**Densities of states near the Fermi level of crystals of space group R-3m**

The table below lists the densities of states near the Fermi level of 9 crystals of space group R-3m, calculated with WC in SIESTA 5.4.2. The atomic positions and cell shapes had already been relaxed with PBEsol, not with the method used for these calculations. The mean atomic mass depends only on the formula, so it is not a result of the calculations.

| crystal | DOS within 0.2 eV of the Fermi level (states/eV per atom) | mean atomic mass (u) |
|---|---|---|
| CoNiSi4 | 0.18 | 38 |
| NiRuSi4 | 0.35 | 45 |
| ZnCu6 | 0.27 | 64 |
| TiNbAl2Ru4 | 0.54 | 75 |
| Ag4S3 | 0.62 | 75 |
| Ru6SiGe | 1.19 | 88 |
| Ag4Se3 | 0.63 | 95 |
| Ru6GeSn | 1.07 | 100 |
| Ag4Te3 | 0.55 | 116 |

Of all the crystals in the table, Ru6SiGe has the highest density of states near the Fermi level (1.19 states/eV per atom) and CoNiSi4 has the lowest density of states near the Fermi level (0.18 states/eV per atom). In this set, a higher mean atomic mass generally comes with a higher density of states near the Fermi level, although the relation is not strict. Ag4Te3 goes against the trend when set beside Ru6SiGe. Its mean atomic mass is higher, 116 u against 88 u, while its density of states near the Fermi level is lower, 0.55 states/eV per atom against 1.19 states/eV per atom. The 4 crystals that contain ruthenium have a mean density of states near the Fermi level of 0.79 states/eV per atom, compared with 0.45 states/eV per atom for the rest. Along Ag4S3 0.62 states/eV per atom, Ag4Se3 0.63 states/eV per atom, Ag4Te3 0.55 states/eV per atom, where one element moves down its group, the density of states near the Fermi level does not change in one direction.